Table: change in volume per atom and distance to the site's neighbours of point defects in crystals that contain molybdenum

Below are the change in volume per atom and distance to the site's neighbours of 13 point defects in crystals that contain molybdenum. None of these values is measured: each was calculated with r2SCAN+D3(BJ), using GPAW.

```
crystal    crystal structure                      defect  change in volume (%)  mean distance to neighbours (Å)
NbW2MoS8               P-6m2                    12.5% Sb                  3.06                            2.988
MoTeS                     Cm                      25% Bi                  7.58                            2.958
NbMoSe4                P-6m2                    6.25% Bi                  1.09                            2.868
Mo2TeSeS2               P3m1  Bi-doped, cell of 24 atoms                  0.12                            2.866
WMoTeSe3               P-3m1                      25% In                  2.38                            2.861
NbMoS4                 P-3m1                    12.5% As                  0.30                            2.792
ZrMoS4                 P-6m2  Br-doped, cell of 24 atoms                  1.44                            2.642
VWMo2S8                 Pmm2                    12.5% As                  0.48                            2.572
TiMoSe4                P-6m2                      25% Nb                  0.17                            2.564
TaMoSeS3                P3m1                    8.33% As                  0.30                            2.517
Mo2Se3S                 P3m1  As-doped, cell of 24 atoms                 −1.02                            2.504
WMoS4                  P-6m2  Ta-doped, cell of 24 atoms                  0.38                            2.432
MoS2                P6_3/mmc                      25% Cu                 −0.29                            2.305
```

As the distance to the site's neighbours becomes larger, the change in volume per atom mostly becomes larger too, with some exceptions. Compare Bi-doped Mo2TeSeS2 with VWMo2S8 with 12.5% As: Bi-doped Mo2TeSeS2 has the larger distance to the site's neighbours (2.866 Å against 2.572 Å) but the smaller change in volume per atom (0.12 % against 0.48 %).